**Results for crystals of space group Pmm2: band gap and mean nearest-neighbour distance**

The table below gives the band gap and mean nearest-neighbour distance of 14 crystals of space group Pmm2. All values were calculated with r2SCAN+D3(BJ)-ATM in the unnamed code.

| crystal | band gap (eV) | mean nearest-neighbour distance (Å) |
|---|---|---|
| Zn3Ag3Ge2 | 0.0 | 2.770 |
| Hg4Te3S | 0.0 | 2.700 |
| CuIrW2 | 0.0 | 2.688 |
| In4SbAsP2 | 0.2 | 2.609 |
| SiSn | 0.0 | 2.554 |
| Al2In2SbAsP2 | 1.2 | 2.484 |
| AlInAsP | 1.5 | 2.447 |
| W2MoSnS8 | 0.0 | 2.429 |
| ReW3S8 | 0.0 | 2.394 |
| ScAlIn2N4 | 1.6 | 2.166 |
| Ba2ZrTiO6 | 2.8 | 2.139 |
| Sc3InN4 | 1.8 | 2.134 |
| Sr2TiSnO6 | 2.7 | 2.097 |
| ZnSn3O4 | 0.7 | 2.097 |

If one sorts the crystals by mean nearest-neighbour distance, the band gap mostly moves the other way: a larger mean nearest-neighbour distance tends to come with a smaller band gap. Compare In4SbAsP2 with W2MoSnS8. The mean nearest-neighbour distance of In4SbAsP2 is larger (2.609 Å against 2.429 Å), while its band gap is larger (0.2 eV against 0.0 eV), contrary to the tendency. With a mean nearest-neighbour distance of 2.447 Å for AlInAsP and 2.429 Å for W2MoSnS8, the two are almost equal in mean nearest-neighbour distance. Their band gap, however, differs clearly: 1.5 eV against 0.0 eV.